The table lists density and elastic constant C12 for 8 crystals that contain beryllium. All values were calculated at the MACE-MPA-0 level with MACE.

```json
[
  {"crystal": "ZnBeS2 (P-4m2)", "density (g/cm³)": 3.342, "C12 (GPa)": 29},
  {"crystal": "BePbS2 (R3m)", "density (g/cm³)": 5.176, "C12 (GPa)": 32},
  {"crystal": "BeCd4Se5 (I-4)", "density (g/cm³)": 5.260, "C12 (GPa)": 33},
  {"crystal": "Be2HgS3 (P6_3mc)", "density (g/cm³)": 4.855, "C12 (GPa)": 43},
  {"crystal": "MgBe3Te2S2 (R3m)", "density (g/cm³)": 3.644, "C12 (GPa)": 43},
  {"crystal": "CaBeO2 (I-42d)", "density (g/cm³)": 3.222, "C12 (GPa)": 84},
  {"crystal": "BePbN2 (I-42d)", "density (g/cm³)": 8.446, "C12 (GPa)": 127},
  {"crystal": "MgBe3O4 (I-42m)", "density (g/cm³)": 2.922, "C12 (GPa)": 133}
]
```

Of all entries, MgBe3O4 has the highest elastic constant C12, 133 GPa. ZnBeS2 has the lowest one, 29 GPa. The elastic constant C12 does not follow the density in any obvious way. The 4 crystals that contain sulfur have a mean elastic constant C12 of 37 GPa. The others average 94 GPa.